Band gap and lattice parameter a of crystals of space group P-62m

Below are calculated values of the band gap and lattice parameter a for 11 crystals of space group P-62m, obtained with rev-vdW-DF2 in Quantum ESPRESSO.

\begin{tabular}{lrr}
\hline
crystal & band gap (eV) & a (Å) \\
\hline
InB5N6 & 3.2 & 4.6581 \\
GaBN2 & 2.4 & 4.9495 \\
AlBN2 & 2.5 & 4.9027 \\
NbW2Mo3Se6S6 & 0.0 & 5.6565 \\
AlB5N6 & 3.8 & 4.5395 \\
Ga5BN6 & 1.7 & 5.3751 \\
B6AsN5 & 0.8 & 4.6191 \\
ScBN2 & 0.0 & 5.2552 \\
AlBAs2 & 0.0 & 6.5171 \\
GaB5N6 & 3.8 & 4.5551 \\
BSbN2 & 0.0 & 5.4404 \\
\hline
\end{tabular}

Although the lattice parameter a is almost identical for B6AsN5 (4.6191 Å) and GaB5N6 (4.5551 Å), the band gap is 0.8 eV for the former and 3.8 eV for the latter. The lattice parameter a and the band gap broadly move in opposite directions: a larger lattice parameter a usually comes with a smaller band gap. GaBN2 and B6AsN5 run against this tendency. Although the lattice parameter a of GaBN2 is larger, 4.9495 Å as against 4.6191 Å, its band gap (2.4 eV) is larger than that of B6AsN5 (0.8 eV).